Here are the minimum direct gap, density and volume per atom I calculated for 7 crystals of space group R-3m that contain selenium, using rev-vdW-DF2 as implemented in VASP. The mean atomic mass is listed only for reference, since it follows from the formula rather than from the calculations.

```
crystal,mean atomic mass (u),minimum direct gap (eV),density (g/cm³),volume per atom (Å³)
MgAl2Se4,56.3,1.05,3.9,24.235
ScTlSe2,101.8,1.04,6.6,25.790
ZrSe2,83.1,1.03,5.3,26.000
PbBi2Se4,134.4,0.30,7.7,29.063
Bi2TeSe2,140.7,0.52,7.6,30.785
Pb2TeSe,155.2,0.55,8.1,31.748
Bi4Te5Se,155.3,0.18,7.6,33.751
```

- Of all the crystals in the table, Bi4Te5Se has the largest volume per atom, at 33.751 Å³, while MgAl2Se4 has the smallest, at 24.235 Å³.
- The volume per atom follows the mean atomic mass fairly well, in the sense that crystals whose mean atomic mass is higher mostly have a larger volume per atom too.
- ScTlSe2 and ZrSe2 go against the trend. With a mean atomic mass of 101.8 u, ScTlSe2 lies above ZrSe2 at 83.1 u, while its volume per atom is smaller, at 25.790 Å³ against 26.000 Å³.
- The mean volume per atom is 32.095 Å³ for the 3 crystals that contain tellurium and 26.272 Å³ for all the others.